### Results for films that contain strontium: mean nearest-neighbour distance and minimum direct gap

The table below lists the mean nearest-neighbour distance and minimum direct gap of 17 films that contain strontium. All values were calculated with PBE in GPAW.

| crystal | crystal structure | film | mean nearest-neighbour distance (Å) | minimum direct gap (eV) |
|---|---|---|---|---|
| NaSrP(10-10) | P-62m | 6.7 Å | 2.90 | 0.4 |
| Sr2NF(11-20) | – | 8 Å, F at the surface | 2.45 | 0.6 |
| SrZn2As2(11-20) | P-3m1 | 8.5 Å | 2.62 | 0.8 |
| Sr3Ca6BiSb2P3(110) | – | 9 Å, Sb at the surface | 2.92 | 0.8 |
| SrTe(110) | rock salt | 7.1 Å | 3.30 | 1.0 |
| SrTe2(001) | Pa-3 | 7.9 Å | 2.96 | 1.6 |
| BaSrO2(110) | P4/mmm | 5.4 Å | 2.48 | 1.6 |
| SrMgTeSe(11-20) | R3m | 4.3 Å | 2.71 | 2.1 |
| BaSrS2(001) | – | 12 Å, Ba at the surface | 3.03 | 2.2 |
| SrO(001) | – | 13 Å, Sr at the surface | 2.54 | 2.4 |
| SrMoGeO6(11-20) | P312 | 5.2 Å | 1.84 | 2.5 |
| Sr2HfSnO6(100) | I4/m | 11.5 Å | 2.14 | 2.7 |
| Sr2HfO4(010) | Pbam | 15.5 Å | 2.20 | 2.9 |
| SrI2(100) | Pnma | 18.9 Å | 3.35 | 3.9 |
| SrBr2(100) | Pnma | 11.5 Å | 3.10 | 4.4 |
| BaSrF4(100) | Pmn2_1 | 8.0 Å | 2.46 | 5.9 |
| SrF2(111) | fluorite | 6.8 Å | 2.50 | 6.3 |

The minimum direct gap ranges from 0.4 eV for NaSrP(10-10) to 6.3 eV for SrF2(111). There is no clear connection between the minimum direct gap and the mean nearest-neighbour distance of these crystals. The 3 crystals that contain fluorine have a mean minimum direct gap of 4.3 eV. For the others, the mean is 2.1 eV.